Calculations with PBE in VASP gave the volume per atom and minimum direct gap shown here for 17 crystals that contain lanthanum.

```
crystal	volume per atom (Å³)	minimum direct gap (eV)
NaLaZr2O6 (Amm2)	14.348	3.8
LaCrO3 (R-3c)	11.985	1.5
BaLiLaHf3O9 (P3m1)	14.254	3.5
LaYCdO4 (I4mm)	15.527	2.1
NaCaLaI6 (P312)	43.514	2.8
LaY2AlO6 (P3m1)	13.332	3.1
LaTlCdMoO6 (F-43m)	14.381	2.0
NaLaHf2O6 (Fm-3m)	13.839	2.7
NaSr2LaTi4O12 (P-42m)	12.020	1.8
LaF3 (Pnma)	14.640	6.3
K2La2Zr3O10 (I4/mmm)	15.547	3.2
La3YCl4O4 (I4mm)	19.282	4.2
LaZr2CuO6 (P4/mmm)	13.983	1.1
LaCuTeO (P4/nmm)	20.682	1.2
LaYN2 (C2/m)	16.728	0.2
LaTaPb2O6 (R3)	16.168	2.4
La2TiO5 (Pnma)	15.688	3.5
```

The minimum direct gap is largest for LaF3 (6.3 eV) and smallest for LaYN2 (0.2 eV). The data give no consistent trend of volume per atom with minimum direct gap.

PBE tends to overestimate volumes slightly relative to measurement. The densities are then slightly underestimated.